## Crystals of space group Pm-3m that contain nitrogen: mean nearest-neighbour distance and density

Below are the mean nearest-neighbour distance and density for 9 crystals of space group Pm-3m that contain nitrogen, calculated with PET-OMat-S as implemented in UPET 0.3.1. The mean atomic mass in the table is not a calculated result but follows directly from the formula.

| crystal | mean nearest-neighbour distance (Å) | mean atomic mass (u) | density (g/cm³) |
|---|---|---|---|
| Hf3NbN4 | 2.2559 | 86 | 12.374 |
| Ru4N | 2.1606 | 84 | 10.930 |
| Zr3NbN4 | 2.2790 | 53 | 7.411 |
| Ti3NbN4 | 2.1566 | 37 | 6.054 |
| GaFe3N | 2.0124 | 50 | 8.125 |
| YIn3N4 | 2.3854 | 61 | 7.484 |
| V3CdN | 2.1768 | 56 | 7.135 |
| TlSn3N | 2.6509 | 115 | 8.127 |
| ZnCr3N | 2.0783 | 47 | 6.909 |

There is a general tendency for the mean nearest-neighbour distance to be larger where the mean atomic mass is higher, with some exceptions. The trend breaks for Ru4N relative to Zr3NbN4, where a higher mean atomic mass (84 u rather than 53 u) comes with a mean nearest-neighbour distance that is smaller, namely 2.1606 Å rather than 2.2790 Å. The mean nearest-neighbour distance spans from 2.0124 Å for GaFe3N up to 2.6509 Å for TlSn3N. The series Ti3NbN4 2.1566 Å, Zr3NbN4 2.2790 Å, Hf3NbN4 2.2559 Å changes only one element, moving down a group, but the mean nearest-neighbour distance does not follow a single direction.